## Volume per atom and net spin moment per atom of crystals of space group F-43m

For 8 crystals of space group F-43m I computed the volume per atom and net spin moment per atom with PBE. The calculations were carried out in VASP, and the table summarizes the results.

| crystal | volume per atom (Å³) | net moment per atom (μB) |
|---|---|---|
| Cr4AlAuS8 | 18.3 | 0.86 |
| Cr4InCuS8 | 18.5 | 0.86 |
| MnZnBe4 | 9.5 | 0.45 |
| PrYAl4 | 20.9 | 0.43 |
| LaLuCrGa6 | 19.5 | 0.20 |
| Sc4MnPb | 22.6 | 0.05 |
| Y4MgNi | 26.5 | 0.00 |
| La4MgNi | 30.4 | 0.00 |

The volume per atom and the net spin moment per atom broadly run against each other in this table. A larger volume per atom usually comes with a smaller net spin moment per atom. I find a departure from this tendency in Cr4InCuS8 and MnZnBe4. The volume per atom is 18.5 Å³ for Cr4InCuS8 and 9.5 Å³ for MnZnBe4, so it is larger for Cr4InCuS8, yet the net spin moment per atom of Cr4InCuS8, 0.86 μB, is larger than the 0.45 μB of MnZnBe4. The volume per atom ranges from 9.5 Å³ for MnZnBe4 to 30.4 Å³ for La4MgNi.